Listed below are 8 crystals that contain fluorine together with their mean nearest-neighbour distance, effective electron mass, density and band gap. The values come from vdW-DF calculations performed in SIESTA 5.4.2.

<table>
<tr><th>crystal</th><th>mean nearest-neighbour distance (Å)</th><th>electron mass (mₑ)</th><th>density (g/cm³)</th><th>band gap (eV)</th></tr>
<tr><td>CsRbGeF6 (P3m1)</td><td>2.1536</td><td>0.81</td><td>4.070</td><td>5.30</td></tr>
<tr><td>Li3Ag2F5 (Immm)</td><td>2.1449</td><td>0.57</td><td>4.318</td><td>1.55</td></tr>
<tr><td>PbF2 (fluorite)</td><td>2.6335</td><td>0.64</td><td>7.240</td><td>4.49</td></tr>
<tr><td>Cs2PdF6 (Fm-3m)</td><td>2.2515</td><td>4.63</td><td>4.375</td><td>2.05</td></tr>
<tr><td>RbNaGeF6 (P3m1)</td><td>2.0456</td><td>0.72</td><td>3.323</td><td>5.14</td></tr>
<tr><td>Cs2PtF6 (Fm-3m)</td><td>2.2668</td><td>4.28</td><td>5.170</td><td>2.57</td></tr>
<tr><td>NaLi2Ag2F5 (Imm2)</td><td>2.2443</td><td>0.56</td><td>4.257</td><td>1.19</td></tr>
<tr><td>Cs2NiF6 (Fm-3m)</td><td>2.1421</td><td>7.37</td><td>4.092</td><td>1.56</td></tr>
</table>

The density is highest for PbF2 and lowest for RbNaGeF6, with values of 7.240 g/cm³ and 3.323 g/cm³ respectively. In general, the density rises with the mean nearest-neighbour distance, though not in every case. One departure concerns CsRbGeF6 and Li3Ag2F5. The mean nearest-neighbour distance is 2.1536 Å for CsRbGeF6 and 2.1449 Å for Li3Ag2F5, while the density is 4.070 g/cm³ and 4.318 g/cm³ respectively, so the density of CsRbGeF6 is lower despite the larger mean nearest-neighbour distance.